For 9 point defects in crystals that contain tungsten, the density of states near the Fermi level and defect formation energy were computed with PBEsol, using Quantum ESPRESSO. The results are given in the table.

\begin{tabular}{lrrrr}
\hline
crystal & crystal structure & defect & DOS within 0.4 eV of the Fermi level (states/eV per atom) & defect formation energy (eV) \\
\hline
TaW2MoN4 & P3m1 & Mo vacancy, cell of 31 atoms & 0.519 & 1.4 \\
TaWMoN3 & P3m1 & Mo-on-W antisite, cell of 24 atoms & 0.464 & -0.5 \\
W4MoN5 & P-6m2 & N vacancy (site 2 of 3), cell of 39 atoms & 0.463 & 0.3 \\
WN & WC type & B interstitial, cell of 37 atoms & 0.423 & 3.0 \\
Ta2W2CN & P2/m & W vacancy, cell of 23 atoms & 0.404 & 2.0 \\
WB & Cmcm & C interstitial, cell of 29 atoms & 0.371 & 4.2 \\
WMoAsP3 & Cm & P vacancy (next to 1 P), cell of 35 atoms & 0.349 & 3.4 \\
WSi2 & I4/mmm & N interstitial, cell of 28 atoms & 0.154 & 2.7 \\
WMoSi4 & C2/m & Mo vacancy, cell of 35 atoms & 0.135 & 3.9 \\
\hline
\end{tabular}

Looking at the density of states near the Fermi level column, the largest value is 0.519 states/eV per atom for the Mo vacancy in TaW2MoN4 and the smallest is 0.135 states/eV per atom for the Mo vacancy in WMoSi4. Crystals with a higher defect formation energy mostly have a lower density of states near the Fermi level, though this is a tendency and not a strict rule. Compare the C interstitial in WB with the N interstitial in WSi2. Although the C interstitial in WB has the higher defect formation energy (4.2 eV versus 2.7 eV), its density of states near the Fermi level of 0.371 states/eV per atom is higher than the 0.154 states/eV per atom of the N interstitial in WSi2. If we separate out the 5 crystals that contain nitrogen, their mean density of states near the Fermi level comes to 0.455 states/eV per atom, against 0.252 states/eV per atom for the rest. Each defect is neutral, and its energy is taken relative to the pure elements with which atoms are exchanged.